### Elastic constant C12, Poisson's ratio, elastic constant C11 and minimum optical phonon frequency of crystals that contain manganese

Below you'll find 15 crystals that contain manganese with their elastic constant C12, Poisson's ratio, elastic constant C11 and minimum optical phonon frequency. These are calculated values. The method was PET-OMat-S, run in UPET.

```
crystal	C12 (GPa)	Poisson's ratio	C11 (GPa)	min. optical phonon at Γ (cm⁻¹)
MnCoB2 (I-4m2)	249	0.280	386	184.8
MnFe2Co (P-6m2)	99	0.235	368	139.3
MnGaCo2 (Heusler)	158	0.282	279	224.8
MnCr2Fe (P4/mmm)	122	0.294	241	119.3
CaMnFeP2 (I-4m2)	58	0.142	236	189.4
LaMnRuSi2 (I-4m2)	81	0.249	205	135.4
MgMnF6 (Fm-3m)	24	0.278	183	-33.0
Mn2PdIr (P4/mmm)	116	0.305	181	116.6
MnWSeS (P3m1)	40	0.292	126	108.6
Mn3GaFe3Bi (P-6m2)	59	0.236	117	83.5
BaMnF6 (Fm-3m)	11	0.350	106	21.6
ZrMnInAu (P4mm)	100	0.406	105	82.2
MnZnSeS (R3m)	47	0.345	103	58.6
YMnGa (P4/nmm)	37	0.294	99	100.8
La3MnBr3 (Pm-3m)	17	0.287	88	28.0
```

- The highest minimum optical phonon frequency belongs to MnGaCo2, with 224.8 cm⁻¹. The lowest belongs to MgMnF6, with -33.0 cm⁻¹.
- Crystals with a higher minimum optical phonon frequency mostly have a higher elastic constant C11 as well. It is a tendency, not a strict rule.
- YMnGa is one case that doesn't fit. Its minimum optical phonon frequency of 100.8 cm⁻¹ is higher than the -33.0 cm⁻¹ of MgMnF6. Its elastic constant C11 of 99 GPa is lower than the 183 GPa of MgMnF6.
- The 3 crystals that contain cobalt have a mean minimum optical phonon frequency of 183.0 cm⁻¹. The others average 84.2 cm⁻¹.

The phonon frequencies are listed in the table. Imaginary frequencies appear there with a negative sign. A structure with such a frequency is not stable in this form.